The table lists the maximum shift of a host atom, outward shift of the neighbours and defect formation energy of 14 point defects in crystals that contain molybdenum, calculated with PBEsol in VASP 6.6.1.

| crystal | crystal structure | defect | max. shift of a host atom (Å) | mean outward shift of neighbours (Å) | defect formation energy (eV) |
|---|---|---|---|---|---|
| K2MoO4 | spinel | Mo vacancy, cell of 27 atoms | 0.49 | -0.489 | 16.8 |
| MoSi2C3 | P3m1 | C-on-Mo antisite (site 1 of 2), cell of 48 atoms | 0.57 | -0.421 | 2.2 |
| TaMoS4 | – | Ta vacancy, sheet, cell of 35 atoms | 0.13 | -0.070 | 7.4 |
| Nb2MoSi6 | C222 | Si vacancy (next to 3 Mo, 2 Nb and 9 Si), cell of 35 atoms | 0.19 | -0.046 | 2.4 |
| WMoSi2Ge2 | P4mm | W vacancy, cell of 23 atoms | 0.07 | -0.038 | 2.8 |
| Re3MoTe4S4 | R3m | S vacancy (next to 3 Re), cell of 23 atoms | 0.04 | -0.029 | 4.0 |
| TiAl2Mo3C2 | P3m1 | Al-on-Mo antisite (site 2 of 3), cell of 32 atoms | 0.06 | -0.028 | 1.0 |
| PtMo3 | Pm-3n | Pt-on-Mo antisite, cell of 32 atoms | 0.07 | -0.002 | -0.2 |
| TaWMo2N4 | P3m1 | Mo-on-W antisite, cell of 32 atoms | 0.01 | 0.008 | -0.5 |
| GaMo3 | Pm-3n | Ga-on-Mo antisite, cell of 32 atoms | 0.03 | 0.009 | 1.1 |
| TiMo3N4 | P6_3/mmc | Mo-on-Ti antisite, cell of 32 atoms | 0.02 | 0.015 | 2.2 |
| W4MoC5 | Cm | C vacancy (site 5 of 5), cell of 29 atoms | 0.04 | 0.019 | 2.7 |
| WMo3N4 | P-6m2 | Mo vacancy (site 1 of 2), cell of 31 atoms | 0.17 | 0.025 | 1.3 |
| TiNb2MoN4 | P2/m | Nb-on-Ti antisite, cell of 32 atoms | 0.03 | 0.030 | 0.9 |

The Nb-on-Ti antisite in TiNb2MoN4 has the largest outward shift of the neighbours in the table, at 0.030 Å, and the Mo vacancy in K2MoO4 the smallest, at -0.489 Å. A larger maximum shift of a host atom usually goes with a smaller outward shift of the neighbours in this set. The Mo vacancy in WMo3N4 and the S vacancy in Re3MoTe4S4 go the other way. The Mo vacancy in WMo3N4 has the larger maximum shift of a host atom, 0.17 Å against 0.04 Å, and still its outward shift of the neighbours is larger, 0.025 Å against -0.029 Å. Another exception involves the C vacancy in W4MoC5 and the Mo-on-W antisite in TaWMo2N4. The C vacancy in W4MoC5 shows the larger maximum shift of a host atom, 0.04 Å versus 0.01 Å, but its outward shift of the neighbours of 0.019 Å is larger than the 0.008 Å of the Mo-on-W antisite in TaWMo2N4. The energies listed are for neutral defects, with the pure elements as the source and sink of atoms.